For 14 crystals of space group Im-3m that contain nickel the volume per atom, density and formation energy were computed with MACE-MPA-0, using MACE, and the results are listed below. Unlike the other columns, the mean atomic mass does not depend on the calculations. It is given by the formula.

| crystal | volume per atom (Å³) | density (g/cm³) | formation energy (eV/atom) | mean atomic mass (u) |
|---|---|---|---|---|
| Al7Ni3 | 14.7 | 4.127 | -0.45 | 36.5 |
| Al4NiCu3 | 12.8 | 5.810 | -0.29 | 44.7 |
| Al4Ni3Cu | 12.2 | 5.895 | -0.55 | 43.4 |
| Ti3AlNi4 | 13.3 | 6.340 | -0.41 | 50.7 |
| Fe7Ni | 11.8 | 7.895 | 0.02 | 56.2 |
| Fe5Ni3 | 11.7 | 8.060 | 0.04 | 56.9 |
| Fe4Co3Ni | 11.7 | 8.161 | -0.03 | 57.4 |
| Mn3FeNi12 | 11.4 | 8.446 | -0.12 | 57.8 |
| NiCu7 | 11.9 | 8.773 | 0.04 | 62.9 |
| Zn3Ni12Ge | 11.4 | 8.832 | -0.16 | 60.8 |
| ZnNi12Ge3 | 11.4 | 8.990 | -0.25 | 61.7 |
| Hf4Ni7Ge6 | 14.5 | 10.503 | -0.61 | 91.8 |
| NiRh7 | 14.5 | 11.152 | 0.31 | 97.4 |
| NiRu7 | 14.0 | 11.359 | 0.55 | 95.8 |

The 4 crystals that contain iron have a mean volume per atom of 11.7 Å³, while the rest average 13.1 Å³. The formation energy does not say much about the volume per atom here. The two do not follow any clear pattern.